Using GPAW with GLLB-SC, the band gaps were calculated for 6 crystals of space group P2/m that contain oxygen, and the results are collected in the table below. Before these calculations, the crystal structures were relaxed with PBEsol, which is another method. The column with the mean atomic mass follows from the formula alone and is not a calculated result.

```
crystal    band gap (eV)  mean atomic mass (u)
Si3GeO8             6.37                 23.74
Si3SnO8             5.51                 27.58
HfSn3O8             3.84                 55.22
Ti3GeO8             3.56                 28.69
GeSn3O8             2.90                 46.40
Zn2GaAgO4           1.58                 46.54
```

- The mean atomic mass and the band gap tend to move in opposite directions, so a higher mean atomic mass usually comes with a smaller band gap.
- An exception is HfSn3O8: its mean atomic mass is higher than that of GeSn3O8 (55.22 u against 46.40 u), yet its band gap is larger (3.84 eV against 2.90 eV).
- Looking at the band gap, the two ends of the range are Si3GeO8 with 6.37 eV and Zn2GaAgO4 with 1.58 eV.